# Maximum shift of a host atom and maximum gap near the Fermi level across copper interstitials

For 18 copper interstitials, we calculated the maximum shift of a host atom and maximum gap near the Fermi level. The calculations used PBE+D3(BJ) and were carried out in VASP.

```
crystal     crystal structure                                                                       defect  max. shift of a host atom (Å)  max. gap near the Fermi level (eV)
GaIn3Se4                 P3m1                                            Cu interstitial, cell of 33 atoms                           0.31                                0.23
HfSe2               CdI2 type                                            Cu interstitial, cell of 28 atoms                           0.03                                0.28
Mo2TeS3                  P3m1                                            Cu interstitial, cell of 25 atoms                           0.22                                0.28
W3MoSe3S5                P3m1                                            Cu interstitial, cell of 37 atoms                           0.24                                0.33
Hf2TiS6                  C2/m                                            Cu interstitial, cell of 28 atoms                           0.14                                0.33
WMoSe4                  P-6m2    Cu interstitial, +3% biaxial strain in the (0001) plane, cell of 25 atoms                           0.20                                0.33
Sb4Te4SeS                  Pm                                            Cu interstitial, cell of 31 atoms                           0.34                                0.39
WSeS                    P-3m1  Cu interstitial, +1.5% biaxial strain in the (0001) plane, cell of 25 atoms                           0.09                                0.41
W3MoS8                  P-6m2                                            Cu interstitial, cell of 49 atoms                           0.24                                0.52
WMoS4                   P-6m2                                            Cu interstitial, cell of 25 atoms                           0.20                                0.53
HfSeS                    P3m1                                            Cu interstitial, cell of 28 atoms                           0.13                                0.53
W2Mo2Se5S3                 Pm                                            Cu interstitial, cell of 25 atoms                           0.17                                0.59
W4Se7S                   P3m1                                            Cu interstitial, cell of 37 atoms                           0.28                                0.62
ZrHfI2N2                  R3m                                            Cu interstitial, cell of 25 atoms                           0.09                                0.62
Al4Se3S                  P3m1                                            Cu interstitial, cell of 33 atoms                           0.17                                0.73
HfS2                CdI2 type  Cu interstitial, +1.5% biaxial strain in the (0001) plane, cell of 28 atoms                           0.06                                0.88
Ga3InSeS3                P3m1                                            Cu interstitial, cell of 33 atoms                           0.26                                0.95
Mg3H4Se5                P-3m1                                            Cu interstitial, cell of 37 atoms                           1.62                                1.20
```

At the top of the maximum shift of a host atom scale sits the Cu interstitial in Mg3H4Se5, with 1.62 Å. At the bottom sits the Cu interstitial in HfSe2, with 0.03 Å. For this set of crystals, the maximum shift of a host atom does not track the maximum gap near the Fermi level.